Calculated values of the elastic constant C12 and lattice parameter c are reported for 6 crystals with the wurtzite structure. VASP 6.6.1 was used throughout, with LAK as the method.

| crystal | C12 (GPa) | c (Å) |
|---|---|---|
| GaSb | 207.2 | 7.29 |
| AlSb | 32.6 | 7.28 |
| InP | 53.6 | 6.94 |
| AlAs | 45.9 | 6.66 |
| GaP | 55.4 | 6.42 |
| AlP | 57.8 | 6.38 |

No consistent trend linking the elastic constant C12 to the lattice parameter c can be identified from the values listed. A steady increase of the lattice parameter c is observed down the group in the series AlP 6.38 Å, AlAs 6.66 Å, AlSb 7.28 Å.